# Calculated maximum atomic spin moment, defect formation energy and outward shift of the neighbours of point defects in crystals that contain cadmium

For 6 point defects in crystals that contain cadmium, the maximum atomic spin moment, defect formation energy and outward shift of the neighbours were calculated in VASP with PBEsol. The results are tabulated here.

```
crystal	crystal structure	defect	max. spin moment of an atom (μB)	defect formation energy (eV)	mean outward shift of neighbours (Å)
AlInCdO4	R3m	In vacancy, cell of 27 atoms	0.349	8.486	0.199
Sr5CdO6	Pmmm	Sr vacancy (site 1 of 3), cell of 23 atoms	0.242	8.165	0.154
ZnCdSnO4	Imma	Cd-on-Sn antisite, cell of 28 atoms	0.256	4.408	0.154
ZnGa4CdO8	F-43m	Zn-on-Ga antisite, cell of 28 atoms	0.127	2.916	0.056
Cr2CdSe4	spinel	Cr vacancy, cell of 27 atoms	2.933	2.800	0.074
CdNi3O4	Pm-3m	Ni-on-Cd antisite, cell of 32 atoms	1.475	-1.253	-0.252
```

Where the defect formation energy is higher, the outward shift of the neighbours is usually larger too. The Zn-on-Ga antisite in ZnGa4CdO8 runs against this: its defect formation energy is higher than that of the Cr vacancy in Cr2CdSe4 (2.916 eV against 2.800 eV), yet its outward shift of the neighbours is smaller (0.056 Å against 0.074 Å). Range of the defect formation energy: from −1.253 eV for the Ni-on-Cd antisite in CdNi3O4 to 8.486 eV for the In vacancy in AlInCdO4.

Conventions: neutral defects, energies relative to the pure elements for exchanged atoms.